Table of formation energy, volume per atom and density for crystals of space group P-3m1

This table contains formation energy, volume per atom and density of 13 crystals of space group P-3m1, computed at the PW91 level with SIESTA 5.4.2. The mean atomic mass is not a calculated result. It follows directly from the chemical formula.

| crystal | formation energy (eV/atom) | volume per atom (Å³) | density (g/cm³) | mean atomic mass (u) |
|---|---|---|---|---|
| Mg3P2 | -0.688 | 20.106 | 2.228 | 27.0 |
| Mg3As2 | -0.662 | 21.979 | 3.366 | 44.6 |
| Li2MnN2 | -0.670 | 8.671 | 3.709 | 19.4 |
| Mg3Sb2 | -0.395 | 26.922 | 3.904 | 63.3 |
| Sc9In2SnB3 | -0.518 | 20.372 | 4.268 | 52.4 |
| Sc9InSn2B3 | -0.591 | 20.228 | 4.319 | 52.6 |
| Mg2CdSb2 | -0.208 | 27.743 | 4.843 | 80.9 |
| Cs2SrSiO4 | -1.637 | 17.985 | 5.142 | 55.7 |
| Cs3CdPb2F9 | -2.673 | 21.733 | 5.585 | 73.1 |
| Mg3Bi2 | -0.237 | 29.077 | 5.607 | 98.2 |
| LiAg5F6 | -1.398 | 13.982 | 6.535 | 55.0 |
| Hf4Mo2CN5 | -1.176 | 11.407 | 11.985 | 82.3 |
| Hf4Ta2CN5 | -1.544 | 11.584 | 13.832 | 96.5 |

- The density is highest for Hf4Ta2CN5 and lowest for Mg3P2, with values of 13.832 g/cm³ and 2.228 g/cm³ respectively.
- Where the mean atomic mass is higher, the density is usually higher too.
- One exception is given by Mg2CdSb2 and LiAg5F6, with values of mean atomic mass of 80.9 u and 55.0 u and values of density of 4.843 g/cm³ and 6.535 g/cm³. Here the crystal with the higher mean atomic mass, Mg2CdSb2, has the lower density.
- That Mg2CdSb2 is less dense than LiAg5F6 despite heavier atoms is due to the room the atoms take up. Each occupies 27.743 Å³, compared with 13.982 Å³ in LiAg5F6, and density is mean atomic mass over volume per atom.
- Averaged over the 3 crystals that contain nitrogen, the density is 9.842 g/cm³. The remaining crystals average 4.580 g/cm³.